We calculated the gap between filled and empty levels, distance to the site's neighbours, maximum atomic spin moment and change in volume per atom of 8 point defects in crystals that contain yttrium. The method was PBEsol, and the runs were done in Quantum ESPRESSO.

```
crystal,crystal structure,defect,gap between filled and empty levels (eV),mean distance to neighbours (Å),max. spin moment of an atom (μB),change in volume (%)
LaY2N3,P-3m1,"C-doped, cell of 24 atoms",0.00,2.5532,0.4,0.8
YAlIn2N4,Pm,"Cd-doped, cell of 32 atoms",0.00,2.2737,0.1,-0.8
LaYO3,P3m1,"Cd-doped, cell of 30 atoms",0.00,2.2590,0.1,0.5
YGa2InN4,I-4,"Ca-doped, cell of 32 atoms",0.00,2.3048,0.2,0.1
Y2Si2O7,C2/m,"Al-doped, cell of 33 atoms",0.04,1.7542,0.3,1.6
Y2AlGaO6,R3,"Hf-doped, cell of 40 atoms",0.14,2.1717,0.1,-1.2
YAl3N4,Cm,6.25% C,0.26,2.0005,0.4,0.8
YNbO4,C2/c,6.25% N,0.50,1.9078,0.5,0.8
```

The distance to the site's neighbours and the gap between filled and empty levels tend to go opposite ways. A larger distance to the site's neighbours usually comes with a smaller gap between filled and empty levels. There can be exceptions. YAl3N4 with 6.25% C and Al-doped Y2Si2O7 break the pattern. The distance to the site's neighbours of YAl3N4 with 6.25% C is larger: 2.0005 Å against 1.7542 Å. But its gap between filled and empty levels is larger: 0.26 eV against 0.04 eV.